# Table of films with (110) faces with their mean nearest-neighbour distance and surface energy

This covers 10 films with (110) faces. The mean nearest-neighbour distance and surface energy in the table were all obtained from PBEsol calculations in Quantum ESPRESSO.

| crystal | crystal structure | film | mean nearest-neighbour distance (Å) | surface energy (J/m²) |
|---|---|---|---|---|
| Mn2ZnNi(110) | P4/mmm | 6.1 Å | 2.463 | 1.839 |
| SrLi4N2(110) | I4_1/amd | 5.4 Å | 1.969 | 1.175 |
| BP(110) | zinc blende | 12.8 Å | 1.932 | 2.205 |
| HgS(110) | zinc blende | 6.2 Å | 2.487 | 0.275 |
| TiPtGe(110) | half-Heusler | 6.3 Å | 2.508 | 2.168 |
| CuCl(110) | zinc blende | 5.6 Å | 2.243 | -0.028 |
| Co(110) | fcc | 7.4 Å | 2.346 | 2.895 |
| HfTiNbN3(110) | I4mm | 6.6 Å | 2.092 | 1.575 |
| NbP(110) | I4_1md | 10.6 Å | 2.466 | 2.512 |
| LiCl(110) | rock salt | 5.4 Å | 2.460 | 0.424 |

I don't see any clear relation between the mean nearest-neighbour distance and the surface energy in this table. Of all the crystals listed, Co(110) has the highest surface energy and CuCl(110) the lowest surface energy: 2.895 J/m² and -0.028 J/m², respectively.